# Results for crystals that contain sulfur: densities of states near the Fermi level

This table holds calculated densities of states near the Fermi level for 9 crystals that contain sulfur, obtained with LDA in GPAW with local orbitals. Structural relaxation had been done separately, with r2SCAN+rVV10. The mean atomic mass followed directly from the chemical formula.

\begin{tabular}{lrr}
\hline
crystal & mean atomic mass (u) & DOS within 0.2 eV of the Fermi level (states/eV per atom) \\
\hline
Al2Ge2S5 (P-3m1) & 39.9 & 0.05 \\
Ga2Ge2S5 (P-3m1) & 49.4 & 0.11 \\
Cd4Te2SeS (Pm) & 102.0 & 0.28 \\
TiMo2Se4S2 (P-3m1) & 68.9 & 0.38 \\
Co2P2Se3S3 (R3) & 51.3 & 0.19 \\
ReMoSe2S2 (P3m1) & 84.0 & 0.62 \\
TaReSe2S2 (P3m1) & 98.2 & 0.71 \\
NbReSe2S2 (P3m1) & 83.5 & 0.73 \\
MgPbS2 (P-6m2) & 73.9 & 0.18 \\
\hline
\end{tabular}

The lowest density of states near the Fermi level in the table belonged to Al2Ge2S5 (0.05 states/eV per atom), the highest to NbReSe2S2 (0.73 states/eV per atom). On the whole, the mean atomic mass rose with the density of states near the Fermi level, though not in every case.

NbReSe2S2 and Cd4Te2SeS went against this. NbReSe2S2 had the higher density of states near the Fermi level, 0.73 states/eV per atom against 0.28 states/eV per atom, but its mean atomic mass, 83.5 u, was lower than the 102.0 u of Cd4Te2SeS. The mean density of states near the Fermi level was 0.69 states/eV per atom for the 3 crystals that contain rhenium, against 0.20 states/eV per atom for the rest.